### Crystals of space group P3m1: calculated shear modulus, Debye temperature and longitudinal speed of sound

Listed below are 10 crystals of space group P3m1 together with their shear modulus, Debye temperature and longitudinal speed of sound, as calculated with MACE-MPA-0 using MACE. The mean atomic mass in the table is not a calculated result but follows directly from the chemical formula.

```
crystal      shear modulus (GPa)  mean atomic mass (u)  elastic Debye temperature (K)  longitudinal speed of sound (km/s)
Hg6TeSe2S3                 13.51                   132                          146.5                                2.85
SrCa3Mg8                   17.38                    34                          323.9                                5.21
MgZnO2                     43.37                    30                          470.6                                6.68
GaAl3As4                   33.61                    56                          338.4                                5.62
TaNb3Cr8                   67.09                    73                          387.3                                5.89
SrZn2SbAs                  18.37                    83                          209.0                                3.65
SiGe11                     43.17                    69                          342.9                                5.16
ZrHfTiSe6                  39.57                    88                          288.3                                4.49
Ga4In4As5P3                26.92                    75                          265.0                                4.42
EuAl2GaAs                  13.59                    70                          193.2                                3.61
```

A crystal with a higher shear modulus usually also has a higher Debye temperature, with some exceptions. One counterexample is Ga4In4As5P3, whose shear modulus of 26.92 GPa is higher than that of SrCa3Mg8 (17.38 GPa). Its Debye temperature of 265.0 K is nevertheless lower than the 323.9 K found for SrCa3Mg8.